Here we turn to 10 crystals of space group P6_3/mmc. Their shortest interatomic distance, density and volume per atom, as listed in the table, come from calculations with r2SCAN performed in the unnamed plane-wave code. The column for mean atomic mass stands apart from the others, being derived from the formula rather than calculated.

```
crystal	mean atomic mass (u)	shortest distance (Å)	density (g/cm³)	volume per atom (Å³)
La	138.91	3.72	6.2	37.33
K3P	37.07	3.28	1.8	34.98
PbS	119.63	2.89	6.1	32.40
Ti3Al	42.65	2.81	4.3	16.56
LiNbSe2	64.45	2.62	5.9	18.22
Cu3Sn	77.34	2.57	9.1	14.07
Si	28.09	2.35	2.3	20.16
Ni2Ge	63.34	2.30	9.1	11.52
Ti3SiC2	32.62	2.09	4.5	12.00
V2AlC	35.22	2.01	5.0	11.82
```

The table shows a general tendency for the volume per atom to rise with the shortest interatomic distance, even if individual crystals depart from it. Counter to this trend, the shortest interatomic distance of Ti3Al (2.81 Å) is larger than that of Si (2.35 Å), and yet the volume per atom of Ti3Al (16.56 Å³) is smaller than that of Si (20.16 Å³). Of the crystals listed, La has the largest shortest interatomic distance, at 3.72 Å, and V2AlC the smallest, at 2.01 Å.